Sheets that contain zirconium: band gap and mean nearest-neighbour distance

Here we look at 7 sheets that contain zirconium. For each one, the table gives the band gap and mean nearest-neighbour distance, calculated with revPBE using SIESTA.

```
crystal     band gap (eV)  mean nearest-neighbour distance (Å)
ZrSnTe4             0.000                                 2.96
ZrHfTe2Se2          0.000                                 2.79
ZrSnSe4             0.000                                 2.75
ZrVSe4              0.000                                 2.61
ZrSnS4              0.265                                 2.60
ZrIN                0.725                                 2.47
ZrNCl               1.830                                 2.37
```

There is a tendency in the table: where the band gap is larger, the mean nearest-neighbour distance is usually smaller. It is a tendency, not a strict law, so some crystals may not follow it. Among these crystals, the mean nearest-neighbour distance is largest for ZrSnTe4, where it reaches 2.96 Å. It is smallest for ZrNCl, at 2.37 Å.